For 8 crystals that contain selenium, the table gives the minimum direct gaps. These are calculated values, obtained with HSE06@PBE in GPAW 26.7.0. Before these calculations, all structures had been relaxed with PBE+D3(BJ). The mean atomic mass is not a result of the calculations. It follows directly from the formula.

```
crystal              mean atomic mass (u)  minimum direct gap (eV)
Hf2Se3S (P3m1)                        104                     2.13
Sb4Se3S3 (Pmc2_1)                      82                     1.41
SeS2 (C2)                              48                     2.38
Mo2TeSe3 (P-3m1)                       93                     1.33
ZrSn4Se10 (P-3m1)                      90                     1.48
Zn3SeS2 (C222)                         57                     2.20
ZrSeS (P-3m1)                          67                     2.20
Na4SrSe2F2 (P4/mmm)                    42                     2.44
```

The minimum direct gap spans from 1.33 eV for Mo2TeSe3 to 2.44 eV for Na4SrSe2F2. As a rule, the minimum direct gap is smaller where the mean atomic mass is higher, with some exceptions. One exception is Hf2Se3S, with a mean atomic mass of 104 u and a minimum direct gap of 2.13 eV, compared with Sb4Se3S3, with a mean atomic mass of 82 u and a minimum direct gap of 1.41 eV. Its mean atomic mass is higher, but its minimum direct gap is larger.